## Crystals of space group Cm that contain carbon: lattice parameter c, volume per atom, density and lattice parameter b

For 7 crystals of space group Cm that contain carbon, the lattice parameter c, volume per atom, density and lattice parameter b given here were computed at the CHGNet 0.3.0 level using the chgnet package.

```
crystal,c (Å),volume per atom (Å³),density (g/cm³),b (Å)
NbWCN,5.1310,10.930,11.50,2.95
Si4GeC3,5.7717,12.557,3.65,3.17
TiCrCN,5.1098,9.181,5.69,2.97
Si6GeC5,6.4545,11.873,3.51,3.15
Ti3CrCN3,5.1694,9.438,5.49,3.00
HfTi2Nb3C5N,6.3470,11.169,7.77,3.16
ZrHfCN,5.6823,12.390,9.91,3.27
```

Crystals with a larger volume per atom tend to have a larger lattice parameter c as well, although the trend is not without exceptions. A case that does not fit is the comparison of Si4GeC3 (volume per atom 12.557 Å³, lattice parameter c 5.7717 Å) with Si6GeC5 (volume per atom 11.873 Å³, lattice parameter c 6.4545 Å), where the larger volume per atom is accompanied by a smaller lattice parameter c.

A second departure is seen for ZrHfCN relative to HfTi2Nb3C5N: the volume per atom of ZrHfCN is larger, 12.390 Å³ versus 11.169 Å³, whereas its lattice parameter c is smaller, 5.6823 Å versus 6.3470 Å. Of all entries, Si6GeC5 shows the largest lattice parameter c (6.4545 Å). At the other end stands TiCrCN, with 5.1098 Å.